Computed distance to the site's neighbours and change in volume per atom of some point defects in crystals that contain nitrogen

Calculations with PBE in VASP give the distance to the site's neighbours and change in volume per atom of the 8 point defects in crystals that contain nitrogen collected in the table.

| crystal | crystal structure | defect | mean distance to neighbours (Å) | change in volume (%) |
|---|---|---|---|---|
| SiGeN2O | Cm | B-doped, cell of 30 atoms | 1.56 | -2.9 |
| Sn3N4 | Fd-3m | Al-doped, cell of 28 atoms | 2.00 | -2.1 |
| TaNbN2 | Pmc2_1 | 12.5% Ti | 2.07 | -0.2 |
| Ge3N4 | Fd-3m | Sb-doped, cell of 28 atoms | 2.08 | 4.1 |
| TaNbCN | P3m1 | 11.1% O, −0.5% biaxial strain in the (0001) plane | 2.29 | 0.4 |
| Al2PN | Cm | 12.5% Si, −2.25% biaxial strain in the (10-10) plane | 2.33 | 0.7 |
| Hf4C3N | P4/mmm | B-doped, +1.6% biaxial strain in the (001) plane, cell of 32 atoms | 2.35 | 0.6 |
| GaInN2 | Pmn2_1 | 25% S | 2.47 | 19.3 |

No crystal in the table exceeds GaInN2 with 25% S in distance to the site's neighbours, which reaches 2.47 Å there, and none falls below B-doped SiGeN2O, at 1.56 Å. There is a tendency for change in volume per atom and distance to the site's neighbours to go together: a larger change in volume per atom generally comes with a larger distance to the site's neighbours. An exception is Sb-doped Ge3N4: its change in volume per atom is larger than that of B-doped Hf4C3N (4.1 % against 0.6 %), yet its distance to the site's neighbours is smaller (2.08 Å against 2.35 Å).